# Computed maximum zone-centre phonon frequency without LO shift, formation energy and volume per atom for crystals of space group R-3m

The table below lists the maximum zone-centre phonon frequency without LO shift, formation energy and volume per atom of 9 crystals of space group R-3m, all calculated with MACE-MPA-0+D3(BJ) in MACE 0.3.16.

```
crystal	max. phonon at Γ, no LO shift (cm⁻¹)	formation energy (eV/atom)	volume per atom (Å³)
CdCl2	228.5	-1.29	24.7
Zr5SiN8	670.8	-1.38	12.6
Zn2AlGa3O8	679.0	-2.20	10.4
GaCuS2	451.3	-0.45	18.8
HfSi5N8	952.2	-1.09	9.1
Cs2CdS2O6	847.0	-1.74	18.3
Y2Te2S	232.8	-1.53	29.4
As2Te2Se	217.2	-0.06	26.4
Bi2Te2S	219.9	-0.35	30.9
```

Crystals with a higher maximum zone-centre phonon frequency without LO shift mostly had a smaller volume per atom. One case ran the other way: Cs2CdS2O6, with the higher maximum zone-centre phonon frequency without LO shift (847.0 cm⁻¹ against 670.8 cm⁻¹ for Zr5SiN8), had a volume per atom of 18.3 Å³, larger than the 12.6 Å³ of Zr5SiN8. Of the crystals in the table, Bi2Te2S had the largest volume per atom (30.9 Å³) and HfSi5N8 the smallest volume per atom (9.1 Å³). For the 3 crystals that contain tellurium, the mean volume per atom came to 28.9 Å³. For the remaining crystals it came to 15.7 Å³.